**Calculated mean nearest-neighbour distance, maximum atomic spin moment and band gap of sheets that contain chromium**

The table below lists the mean nearest-neighbour distance, maximum atomic spin moment and band gap of 11 sheets that contain chromium, all calculated with r2SCAN in VASP.

| crystal | mean nearest-neighbour distance (Å) | max. spin moment of an atom (μB) | band gap (eV) |
|---|---|---|---|
| CrS2 | 2.35 | 2.635 | 0.000 |
| CrSe2 | 2.49 | 2.842 | 0.000 |
| CrClO | 2.10 | 2.914 | 1.515 |
| Cr2AsPS8 | 2.15 | 2.994 | 0.894 |
| CrPS4 | 2.10 | 3.005 | 1.468 |
| TiCrCl6 | 2.37 | 3.019 | 0.604 |
| Cr2IBr3Cl2 | 2.46 | 3.047 | 1.946 |
| CrSBr | 2.43 | 3.063 | 0.943 |
| Cr2PTe2 | 2.57 | 3.063 | 0.000 |
| Cr2I2Br3Cl | 2.51 | 3.092 | 1.730 |
| Cr2I3Br3 | 2.60 | 3.137 | 1.604 |

Among the crystals in the table, Cr2I3Br3 has the largest maximum atomic spin moment, at 3.137 μB, and CrS2 the smallest, at 2.635 μB. Crystals with a larger mean nearest-neighbour distance tend to have a larger maximum atomic spin moment as well, although the relation is not strict. A case that does not fit is that of CrSe2 and CrPS4. The mean nearest-neighbour distance is 2.49 Å for CrSe2 and 2.10 Å for CrPS4, and the maximum atomic spin moment is 2.842 μB and 3.005 μB, so the crystal with the larger mean nearest-neighbour distance here has the smaller maximum atomic spin moment. Another case that runs against the tendency involves CrS2 and CrClO. The mean nearest-neighbour distance is larger for CrS2, at 2.35 Å, than for CrClO, at 2.10 Å, whereas the maximum atomic spin moment is smaller for CrS2 (2.635 μB) than for CrClO (2.914 μB). The 4 crystals that contain bromine have a mean maximum atomic spin moment of 3.085 μB, compared with 2.925 μB for the others.